## Computed defect formation energy, outward shift of the neighbours, maximum shift of a host atom and density of states near the Fermi level for a set of point defects in crystals that contain gallium

Listed in the table are the defect formation energy, outward shift of the neighbours, maximum shift of a host atom and density of states near the Fermi level of 8 point defects in crystals that contain gallium, computed with PBEsol using the VASP 6.6.1 code.

| crystal | crystal structure | defect | defect formation energy (eV) | mean outward shift of neighbours (Å) | max. shift of a host atom (Å) | DOS within 0.4 eV of the Fermi level (states/eV per atom) |
|---|---|---|---|---|---|---|
| AlGaAsN | P3m1 | Ga-on-N antisite, cell of 36 atoms | 1.897 | 0.30 | 0.370 | 0.204 |
| Hf4AlGaN2 | P-6m2 | Ga-on-Al antisite, cell of 32 atoms | −0.190 | −0.01 | 0.016 | 0.321 |
| GaBSbN | P3m1 | Ga-on-Sb antisite, cell of 36 atoms | −0.518 | −0.06 | 0.223 | 0.126 |
| AlGaRu2 | P4/mmm | Ru vacancy, cell of 31 atoms | 1.230 | −0.02 | 0.025 | 0.733 |
| LiGa2Pd | Heusler | Pd-on-Ga antisite, cell of 32 atoms | −0.155 | 0.05 | 0.117 | 0.278 |
| Ga2PN | R3m | Ga vacancy (next to 3 N and 1 P), cell of 27 atoms | 2.939 | 0.25 | 0.444 | 0.226 |
| ZnAl2Ga2Pt | R3m | Pt-on-Zn antisite, cell of 24 atoms | −2.419 | −0.03 | 0.057 | 0.329 |
| Nb6AlGa | Pm-3 | Al vacancy, cell of 31 atoms | 4.026 | 0.00 | 0.023 | 1.277 |

If you sort the table by maximum shift of a host atom, you will find that a larger maximum shift of a host atom generally means a lower density of states near the Fermi level. Look at the Ru vacancy in AlGaRu2 and the Ga-on-Al antisite in Hf4AlGaN2 to see that the rule is not strict: the Ru vacancy in AlGaRu2 has a larger maximum shift of a host atom (0.025 Å against 0.016 Å), but a higher density of states near the Fermi level (0.733 states/eV per atom against 0.321 states/eV per atom). Comparing the Ga vacancy in Ga2PN with the Ga-on-Sb antisite in GaBSbN gives another counterexample. The maximum shift of a host atom of the Ga vacancy in Ga2PN, at 0.444 Å, is larger than the 0.223 Å of the Ga-on-Sb antisite in GaBSbN, whereas its density of states near the Fermi level, at 0.226 states/eV per atom, is higher than the 0.126 states/eV per atom found for the Ga-on-Sb antisite in GaBSbN. The maximum shift of a host atom ranges from 0.016 Å for the Ga-on-Al antisite in Hf4AlGaN2 up to 0.444 Å for the Ga vacancy in Ga2PN. It helps to split the table in two. Of the crystals, 4 contain nitrogen, and their mean maximum shift of a host atom is 0.263 Å, whereas the other crystals have a mean of 0.056 Å.

All defects considered here are neutral, and their energies refer to atoms exchanged with the pure elements.